Calculations with PET-OMat-S in UPET supply the minimum optical phonon frequency and elastic constant C33 of 9 crystals that contain lithium, and the table collects the results.

| crystal | min. optical phonon at Γ (cm⁻¹) | C33 (GPa) |
|---|---|---|
| LiAlS2 (R-3m) | 181 | 115.2 |
| Li2NiCuO4 (I-4m2) | 163 | 169.6 |
| Li4GaH4 (I4/m) | 163 | 75.7 |
| LiMnAsO4 (I-4) | 161 | 56.4 |
| LiNbMoO6 (R3) | 124 | 167.2 |
| SrLiGaP2 (I-4m2) | 76 | 97.0 |
| BaCaLi2As2 (P-3m1) | 71 | 63.0 |
| Li2CdSiGe2 (R3m) | 49 | 88.0 |
| LiCuS (P4_2/mmc) | 45 | 111.4 |

Of all the crystals in the table, LiAlS2 has the highest minimum optical phonon frequency, at 181 cm⁻¹, whereas LiCuS has the lowest minimum optical phonon frequency, at 45 cm⁻¹. Knowing the elastic constant C33 of a crystal in this table tells us little about its minimum optical phonon frequency, since the two are not related in any evident way. The 3 crystals that contain oxygen have a mean minimum optical phonon frequency of 149 cm⁻¹, compared with 98 cm⁻¹ for the remaining ones.